Calculated band gap and lattice parameter a for crystals of space group P6_3mc that contain sulfur

I calculated the band gap and lattice parameter a of 8 crystals of space group P6_3mc that contain sulfur with LDA in GPAW, and the table below lists the results.

| crystal | band gap (eV) | a (Å) |
|---|---|---|
| ReSeS | 0.00 | 3.090 |
| TiS2 | 0.00 | 3.319 |
| HgS | 0.00 | 4.118 |
| PtTeS | 0.00 | 3.592 |
| ZnIn2S4 | 0.28 | 3.824 |
| ZrS2 | 0.65 | 3.595 |
| HfS2 | 0.76 | 3.562 |
| GaS | 1.31 | 3.556 |

In this set the lattice parameter a is smallest for ReSeS (3.090 Å) and largest for HgS (4.118 Å). There is no clear tendency linking the lattice parameter a to the band gap among these crystals. The lattice parameter a along TiS2 3.319 Å, ZrS2 3.595 Å, HfS2 3.562 Å goes up at some steps and down at others.